Here are 9 point defects in crystals that contain platinum with their change in volume per atom, distance to the site's neighbours and density of states near the Fermi level. The values come from PBE calculations run in SIESTA 5.4.2.

```
crystal	crystal structure	defect	change in volume (%)	mean distance to neighbours (Å)	DOS within 0.4 eV of the Fermi level (states/eV per atom)
La2AuPt	Amm2	25% Sr	0.8	3.18	0.743
Cu3PtSn4	P2/m	8.33% Zn	0.8	2.77	0.375
Pt2SiGe	Pm	25% Al	0.1	2.71	0.271
PtIrSiGe	Pm	12.5% Al	0.4	2.66	0.226
PdPt3Si4	Pm	16.7% Ni, +1% biaxial strain in the (010) plane	-1.9	2.62	0.271
Li4Ga2PdPt	R3m	Ge-doped, cell of 32 atoms	-0.1	2.62	0.328
NiPt4Si5	P3m1	6.67% Al	0.1	2.60	0.371
Ni7Pt	C2/m	14.3% Pd	5.2	2.60	1.491
Al4Ni3Pt	P4/mmm	8.33% Ag	2.3	2.59	0.400
```

Crystals with a larger change in volume per atom mostly have a higher density of states near the Fermi level as well, though not in every case. PtIrSiGe with 12.5% Al and Ge-doped Li4Ga2PdPt go against it. The change in volume per atom of PtIrSiGe with 12.5% Al is larger than that of Ge-doped Li4Ga2PdPt (0.4 % and -0.1 %), but the density of states near the Fermi level of PtIrSiGe with 12.5% Al is lower: 0.226 states/eV per atom compared with 0.328 states/eV per atom. Ni7Pt with 14.3% Pd has the largest change in volume per atom in the table (5.2 %), and PdPt3Si4 with 16.7% Ni has the smallest change in volume per atom (-1.9 %).